### Computed densities across crystals that contain hafnium

Below are 9 crystals that contain hafnium with their densities, as calculated in MACE 0.3.16 with MACE-MPA-0+D3(BJ). Unlike the other columns, the mean atomic mass needs no calculation beyond the formula.

```
crystal     structure  density (g/cm³)  mean atomic mass (u)
HfO2             Pnma             11.7                 70.16
ZrHfPb2O6        P4mm              8.9                 78.01
Hf2SiN4         I-42d              8.7                 63.01
HfSn3O8          Cmmm              7.4                 55.22
BaSrZrHfO6       P2/m              6.8                 59.07
Sr2HfTiO6        I4/m              6.4                 49.76
HfGe3O8            Cm              6.1                 43.70
Mg4HfTiSe8     P222_1              4.8                 68.24
Hf2SiGeO8       P-4m2              3.3                 48.81
```

On the whole, the mean atomic mass and the density go up together: a higher mean atomic mass tends to come with a higher density. Mg4HfTiSe8 and HfSn3O8 go the other way. Although the mean atomic mass of Mg4HfTiSe8 (68.24 u) is higher than that of HfSn3O8 (55.22 u), the density of Mg4HfTiSe8 (4.8 g/cm³) is lower than that of HfSn3O8 (7.4 g/cm³). The volume per atom explains this one. It is 23.820 Å³ for Mg4HfTiSe8 and 12.396 Å³ for HfSn3O8, and that difference outweighs the heavier atoms of Mg4HfTiSe8, so Mg4HfTiSe8 ends up less dense.